SevenNet was used with SevenNet-0+D3(BJ) to calculate the maximum shift of a host atom and defect formation energy of the 15 point defects in crystals that contain selenium tabulated below.

```
crystal       crystal structure                                             defect  max. shift of a host atom (Å)  defect formation energy (eV)
BiSb3Te5Se                  R3m  Bi-on-Sb antisite (site 3 of 3), cell of 30 atoms                          0.061                          -0.3
MoSe2                  P6_3/mmc                   H interstitial, cell of 25 atoms                          0.075                           0.8
WMo3SeS7                   P3m1          S vacancy (site 2 of 7), cell of 47 atoms                          0.092                           3.6
Mo4Se3S5                   P3m1         Mo vacancy (site 2 of 4), cell of 35 atoms                          0.121                           3.6
SnSe2                 CdI2 type                Sn-on-Se antisite, cell of 27 atoms                          0.142                           1.7
Ga4Se3S                    P3m1         Se vacancy (site 3 of 3), cell of 31 atoms                          0.166                           2.3
WMoTe2Se2                  P3m1                  Cu interstitial, cell of 25 atoms                          0.169                           0.9
W4Se3S5                      Cm          W vacancy (site 1 of 4), cell of 23 atoms                          0.194                           3.6
Cd3SeS2                    P3m1                  Cd interstitial, cell of 37 atoms                          0.205                           1.1
Mg4Hg2Te3Se3               P3m1  Te-on-Se antisite (site 1 of 3), cell of 48 atoms                          0.220                           0.4
TiSn2Se2S4                 P3m1        Se vacancy (next to 3 Ti), cell of 35 atoms                          0.298                           1.9
Ga2TeSe                   P-3m1                       Te vacancy, cell of 31 atoms                          0.324                           1.7
Se                       P3_121                   H interstitial, cell of 28 atoms                          0.550                           0.4
MgZnSeS                    P3m1         Se vacancy (site 4 of 4), cell of 47 atoms                          1.114                           3.8
MgHgSe2                    P3m1                  Mg interstitial, cell of 37 atoms                          3.097                          -0.8
```

No consistent link between defect formation energy and maximum shift of a host atom is apparent in these data.

Defect energies are given for neutral defects, with atoms exchanged with the pure elements.